A computational survey of minimum direct gaps in crystals of two elements

For 7 crystals of two elements, the minimum direct gaps were determined by calculation. The method was PBE0 and the code was VASP 6.6.1. The geometries used here were obtained from earlier relaxations with HSE06+D3. The mean atomic mass requires no calculation, as it is fixed by the chemical formula.

| crystal | structure | mean atomic mass (u) | minimum direct gap (eV) |
|---|---|---|---|
| HfSe2 | CdI2 type | 112 | 2.9 |
| HgO | C2/c | 108 | 3.4 |
| Te2C | Pnma | 89 | 2.4 |
| As2Se3 | C2/m | 77 | 1.6 |
| Se2C | Pnma | 57 | 4.1 |
| CS2 | Pnma | 25 | 5.0 |
| CO2 | Pnma | 15 | 9.2 |

The minimum direct gap is largest for CO2, at 9.2 eV, and smallest for As2Se3, at 1.6 eV. The mean atomic mass and the minimum direct gap broadly move in opposite directions: where the former is higher, the latter is usually smaller. HfSe2 and As2Se3 run counter to this tendency. The mean atomic mass of HfSe2 (112 u) exceeds that of As2Se3 (77 u), whereas the minimum direct gap of HfSe2 (2.9 eV) is larger than that of As2Se3 (1.6 eV). The 4 crystals that contain carbon have a mean minimum direct gap of 5.2 eV, compared with 2.6 eV for the remainder.